The table below lists the density and bulk modulus of 16 crystals that contain lanthanum, calculated with LDA in CP2K 2026.2.

```
crystal	structure	density (g/cm³)	bulk modulus (GPa)
LaYGeI2	R3m	5.6	27.5
La2Se3	R-3m	5.5	28.6
La2GeBr2	R-3m	5.4	29.4
LaYI2O2	Imma	6.0	36.3
LaAs	zinc blende	4.7	48.2
La3Pb	Cu3Au type	8.4	48.5
LaPb3	Cu3Au type	11.2	59.5
LaSnPb2	P4/mmm	10.1	61.2
LaSn2Pb	P4/mmm	9.0	62.9
LaTlHg2	Heusler	12.3	67.3
LaTe	rock salt	6.9	67.3
LaAl2	cubic Laves	5.0	72.7
LaCdHg2	Heusler	11.4	76.2
LaAs	rock salt	6.3	76.8
LaP	rock salt	5.3	83.2
LaS	rock salt	5.9	96.8
```

For the crystals listed, the bulk modulus and the density appear to be unrelated in any clear way. A similar bulk modulus does not mean a similar density here: LaAs (zinc blende) and La3Pb have bulk moduli of 48.2 GPa and 48.5 GPa, but densities of 4.7 g/cm³ and 8.4 g/cm³. Of all entries, LaYGeI2 has the lowest bulk modulus at 27.5 GPa, and LaS the highest at 96.8 GPa.